# Computed maximum gap near the Fermi level and change in volume per atom for point defects in crystals that contain cadmium

For 21 point defects in crystals that contain cadmium, I calculated the maximum gap near the Fermi level and change in volume per atom with r2SCAN as implemented in VASP 6.6.1. The results are collected in the following table.

| crystal | crystal structure | defect | max. gap near the Fermi level (eV) | change in volume (%) |
|---|---|---|---|---|
| Zn2Cd4Se5S | P3m1 | Mg-doped, cell of 36 atoms | 1.237 | 0.8 |
| Cd3SeS2 | I-4m2 | Br-doped, cell of 30 atoms | 1.304 | 1.9 |
| Cd4Te3Se | Amm2 | 25% Ga | 0.397 | -1.1 |
| CsCdBr3 | cubic perovskite | 25% Au | 0.341 | 1.5 |
| Zn2CdS3 | P3m1 | Sb-doped, cell of 24 atoms | 1.333 | 1.2 |
| Al2CdSe4 | I-4 | Mg-doped, cell of 35 atoms | 2.595 | 0.5 |
| CdSe | wurtzite | Re-doped, cell of 36 atoms | 1.170 | -0.5 |
| Sc2CdS4 | spinel | 12.5% Sb | 0.313 | 4.5 |
| CdCN2 | R-3m | 25% Ga | 1.111 | -4.2 |
| CdPbTeS | R3m | Al-doped, cell of 28 atoms | 0.874 | -0.6 |
| Cd2HgS3 | I-4m2 | P-doped, cell of 30 atoms | 0.767 | 0.0 |
| MgCdS2 | R-3m | Ga-doped, cell of 28 atoms | 1.367 | -0.7 |
| MgCdTe2 | R3m | P-doped, +0.75% biaxial strain in the (0001) plane, cell of 28 atoms | 1.772 | -1.3 |
| In2CdSe4 | P-42m | Cl-doped, cell of 28 atoms | 1.227 | 1.6 |
| MgCd3O4 | Amm2 | Sb-doped, cell of 32 atoms | 1.068 | 1.3 |
| CdS | wurtzite | In-doped, cell of 36 atoms | 1.495 | 1.0 |
| Cd6SeS5 | Cm | Te-doped, cell of 24 atoms | 1.334 | 2.8 |
| CdHgS2 | R3m | Al-doped, cell of 28 atoms | 0.711 | -1.0 |
| MgZnCd2O4 | Pm | In-doped, cell of 32 atoms | 0.672 | 2.2 |
| Cd6Se5S | Cm | 20% Cl | 0.951 | 2.6 |
| CdTe | zinc blende | 6.25% Si | 0.980 | -1.8 |

Of the crystals in the table, Mg-doped Al2CdSe4 has the largest maximum gap near the Fermi level (2.595 eV) and Sc2CdS4 with 12.5% Sb the smallest (0.313 eV). I could not identify a clear trend linking the maximum gaps near the Fermi level to the changes in volume per atom in this set.